The table lists the change in volume per atom, substitution energy and distance to the site's neighbours of 10 point defects in crystals that contain selenium. All values were calculated with MACE-MPA-0+D3(BJ) in MACE 0.3.16.

| crystal | crystal structure | defect | change in volume (%) | substitution energy (eV) | mean distance to neighbours (Å) |
|---|---|---|---|---|---|
| Ga2In2TeSe3 | P3m1 | Si-doped, cell of 32 atoms | -0.559 | 0.9 | 2.45 |
| W2SeS3 | P3m1 | P-doped, cell of 24 atoms | -1.273 | 0.8 | 2.43 |
| Ga2In2Se3S | P3m1 | P-doped, cell of 32 atoms | -0.311 | 1.2 | 2.38 |
| Al4TeSe2S | P3m1 | Cl-doped, cell of 32 atoms | -0.187 | -0.1 | 2.51 |
| Ga2CdSe4 | I-4 | Al-doped, cell of 35 atoms | -1.701 | -0.6 | 2.43 |
| W2Mo2SeS7 | Cm | Sb-doped, cell of 24 atoms | 2.806 | 4.7 | 2.57 |
| Cd4TeSeS2 | P3m1 | Ga-doped, cell of 32 atoms | -1.206 | 0.3 | 2.45 |
| Sn2SeS3 | P3m1 | As-doped, cell of 36 atoms | 0.688 | 1.7 | 2.68 |
| Ga4TeSe3 | P3m1 | I-doped, +2.4% biaxial strain in the (0001) plane, cell of 32 atoms | 0.319 | 0.2 | 2.76 |
| Sb2TeSe2 | R3m | I-doped, cell of 35 atoms | 1.354 | -0.5 | 3.15 |

The distance to the site's neighbours and the change in volume per atom tend to go together. A larger distance to the site's neighbours mostly comes with a larger change in volume per atom. An exception appears with Ga-doped Cd4TeSeS2 and P-doped Ga2In2Se3S. Of the two, Ga-doped Cd4TeSeS2 has the larger distance to the site's neighbours: 2.45 Å versus 2.38 Å. Its change in volume per atom, however, is smaller: -1.206 % versus -0.311 %. We see the same break with I-doped Ga4TeSe3 and Sb-doped W2Mo2SeS7. For I-doped Ga4TeSe3, the distance to the site's neighbours is 2.76 Å. For Sb-doped W2Mo2SeS7, it is 2.57 Å. So I-doped Ga4TeSe3 has the larger distance to the site's neighbours of the two. Still, its change in volume per atom is smaller: 0.319 % for I-doped Ga4TeSe3 and 2.806 % for Sb-doped W2Mo2SeS7. We treat only neutral defects. The energies assume atoms come from or go to the pure elements.